Elastic constant C11, maximum zone-centre phonon frequency without LO shift, elastic constant C13 and density for a set of crystals of four elements

The table below lists the elastic constant C11, maximum zone-centre phonon frequency without LO shift, elastic constant C13 and density of 15 crystals of four elements, calculated with PBEsol in the unnamed code.

```
crystal     structure  C11 (GPa)  max. phonon at Γ, no LO shift (cm⁻¹)  C13 (GPa)  density (g/cm³)
K2ZrSb2S6         P-3      73.09                                 312.5      16.44            3.450
GaHgSbTe          R3m      73.82                                 205.6      29.09            6.887
GaInBiAs          R3m      81.20                                 234.1      27.71            6.461
ScInW2O8        P-3m1      90.16                                 996.1      18.52            5.099
Zn3Cd2SeS4      I-4m2     108.97                                 313.0      59.00            4.774
AlGaInAs3        P3m1     116.19                                 358.4      34.72            4.929
Al6SbAs3P2       P3m1     127.49                                 438.4      36.71            3.437
LiPbBO4           I-4     132.64                                 912.5      59.12            5.866
AlGa5As2P4       P3m1     139.37                                 454.5      30.94            4.233
Al3NiRhIr        P4mm     304.85                                 418.1     183.44            9.426
In2CdSiO6         R-3     309.85                                 712.4      72.86            6.816
YSc2InN4        I-4m2     337.71                                 509.0     113.89            5.878
MgHfAl2O6          R3     370.53                                 698.9      95.16            6.025
Ta2WCN2          P3m1     675.43                                 720.7     167.16           15.364
VWCN             P3m1     690.41                                 731.5     149.88           11.479
```

The highest elastic constant C13 in the table is found for Al3NiRhIr (183.44 GPa), and the lowest elastic constant C13 for K2ZrSb2S6 (16.44 GPa). A higher elastic constant C13 mostly goes together with a higher elastic constant C11 in this table. Exceptions exist, such as Zn3Cd2SeS4 compared with AlGa5As2P4. The elastic constant C13 of Zn3Cd2SeS4 (59.00 GPa) is higher than that of AlGa5As2P4 (30.94 GPa), but its elastic constant C11 (108.97 GPa) is lower than 139.37 GPa. Likewise, for Al3NiRhIr and MgHfAl2O6 the elastic constant C13 is higher for Al3NiRhIr (183.44 GPa against 95.16 GPa), while the elastic constant C11 of Al3NiRhIr is lower (304.85 GPa against 370.53 GPa). Of the crystals listed, 3 contain nitrogen. Their mean elastic constant C13 is 143.64 GPa, against 55.31 GPa for the remainder.